Results for crystals of space group P6_3/mmc: density and mean nearest-neighbour distance

For 13 crystals of space group P6_3/mmc I calculated the density and mean nearest-neighbour distance with PET-MAD-S 1.6, using UPET, and the following table sets out the results. The mean atomic mass in the table is not a result of the calculations. It follows directly from the formula.

| crystal | density (g/cm³) | mean nearest-neighbour distance (Å) | mean atomic mass (u) |
|---|---|---|---|
| Zr2SnC | 7.159 | 2.51 | 78 |
| InHgO2 | 9.163 | 2.21 | 87 |
| InTe | 5.525 | 3.02 | 121 |
| Ni2Ge | 9.163 | 2.37 | 63 |
| Re2C | 18.406 | 2.16 | 128 |
| Cu | 9.213 | 2.53 | 64 |
| MoAs | 8.742 | 2.55 | 85 |
| CaLi2 | 1.048 | 3.29 | 18 |
| Sc2Ga | 4.350 | 2.87 | 53 |
| Ta2Al3C4 | 8.138 | 2.05 | 55 |
| GaInTe3 | 5.812 | 2.85 | 113 |
| GaInSe3 | 5.623 | 2.60 | 84 |
| GaInS3 | 4.403 | 2.46 | 56 |

Where the mean nearest-neighbour distance is larger, the density is mostly lower. Compare Cu and Ta2Al3C4. The mean nearest-neighbour distance is 2.53 Å for Cu and 2.05 Å for Ta2Al3C4, the density 9.213 g/cm³ and 8.138 g/cm³. Here the crystal with the larger mean nearest-neighbour distance has the higher density, contrary to the trend. The mean nearest-neighbour distance ranges from 2.05 Å for Ta2Al3C4 up to 3.29 Å for CaLi2.